Values of change in volume per atom, distance to the site's neighbours and maximum gap near the Fermi level were calculated for 9 point defects in crystals that contain titanium using LDA in VASP and are tabulated here.

| crystal | crystal structure | defect | change in volume (%) | mean distance to neighbours (Å) | max. gap near the Fermi level (eV) |
|---|---|---|---|---|---|
| TiO2 | I4/mmm | 6.25% Cl | 3.88 | 2.2355 | 1.371 |
| HfTi3O8 | P2/m | 12.5% N | 1.56 | 2.0622 | 0.975 |
| TiSiO4 | Cmmm | Ga-doped, cell of 24 atoms | -0.32 | 1.9521 | 1.661 |
| BaTiO3 | cubic perovskite | Nb-doped, cell of 40 atoms | 1.11 | 1.9805 | 1.846 |
| ZrHfTi2O8 | Cmm2 | Cl-doped, cell of 24 atoms | 4.55 | 2.4450 | 2.486 |
| HfTiO4 | P-42_1m | Nb-doped, cell of 24 atoms | 1.81 | 1.9884 | 2.538 |
| ZrTi3O8 | Pm | 12.5% F | 0.26 | 1.9221 | 3.319 |
| Mg2TiGeO6 | R3 | Ta-doped, cell of 40 atoms | 1.71 | 1.9901 | 3.569 |
| Mg2TiO4 | P4_122 | N-doped, cell of 28 atoms | 0.91 | 2.0555 | 2.363 |

There is a positive tendency: where the distance to the site's neighbours is larger, the change in volume per atom is usually larger. HfTi3O8 with 12.5% N is an exception to this: its distance to the site's neighbours is larger than that of Nb-doped HfTiO4 (2.0622 Å against 1.9884 Å), yet its change in volume per atom is smaller (1.56 % against 1.81 %). At 4.55 %, the change in volume per atom of Cl-doped ZrHfTi2O8 is the largest in the set. The change in volume per atom of Ga-doped TiSiO4, -0.32 %, is the smallest. A mean change in volume per atom of 2.64 % is found for the 3 crystals that contain hafnium. The other crystals average 1.26 %.